**Band gaps for a set of crystals that contain silicon**

Below are 9 crystals that contain silicon. Their band gaps come from r2SCAN calculations run in VASP 6.6.1. All structures used here come from an earlier relaxation with PBE. The mean atomic mass is not a calculated result. It follows directly from the formula.

| crystal | structure | mean atomic mass (u) | band gap (eV) |
|---|---|---|---|
| Ni8Si3Ge | Pm | 52 | 0.00 |
| VNiSi2Ge2 | F222 | 52 | 0.00 |
| Fe3Ni3Si2 | Pmmm | 50 | 0.00 |
| Hf2SiGeO8 | Immm | 49 | 2.13 |
| HfSi4PbN8 | P1 | 44 | 1.17 |
| Si2Ge | C2/m | 43 | 0.60 |
| Si7Ge | I-42m | 34 | 0.71 |
| SiGe3O8 | C2/m | 31 | 2.51 |
| SiGeO4 | F222 | 27 | 4.63 |

On the whole, the band gap falls as the mean atomic mass rises: where the mean atomic mass is higher, the band gap tends to be smaller. Compare Hf2SiGeO8 and Si2Ge: the mean atomic mass is 49 u for Hf2SiGeO8 and 43 u for Si2Ge, while the band gap is 2.13 eV and 0.60 eV. So here the higher mean atomic mass goes with the larger band gap. The 3 crystals that contain oxygen have a mean band gap of 3.09 eV, the others one of 0.41 eV.